Table of change in volume per atom and distance to the site's neighbours for point defects in crystals that contain lanthanum

Using GPAW with LDA, the change in volume per atom and distance to the site's neighbours were calculated for 6 point defects in crystals that contain lanthanum. The table shows the results.

| crystal | crystal structure | defect | change in volume (%) | mean distance to neighbours (Å) |
|---|---|---|---|---|
| NaLaMg4Bi4 | P2/m | 25% Te | −1.11 | 3.083 |
| LaZr3Si4 | Pm | 16.7% Nb, −0.75% biaxial strain in the (001) plane | −1.27 | 2.736 |
| KLaTi2O6 | P4/mmm | 16.7% N | 2.00 | 1.924 |
| La3Si3Sb | P-6m2 | Sn-doped, cell of 28 atoms | −0.01 | 2.613 |
| LaRh3B | Pm-3m | 25% Al | 5.43 | 2.307 |
| LaPd2Si2 | I4/mmm | 25% Al, +1.5% biaxial strain in the (001) plane | 1.04 | 2.530 |

A larger change in volume per atom mostly goes with a smaller distance to the site's neighbours in this table. Compare NaLaMg4Bi4 with 25% Te with LaZr3Si4 with 16.7% Nb. The change in volume per atom of NaLaMg4Bi4 with 25% Te is larger (−1.11 % against −1.27 %), while its distance to the site's neighbours is larger (3.083 Å against 2.736 Å). For the 3 crystals that contain silicon, the change in volume per atom averages −0.08 %. The other crystals average 2.11 %.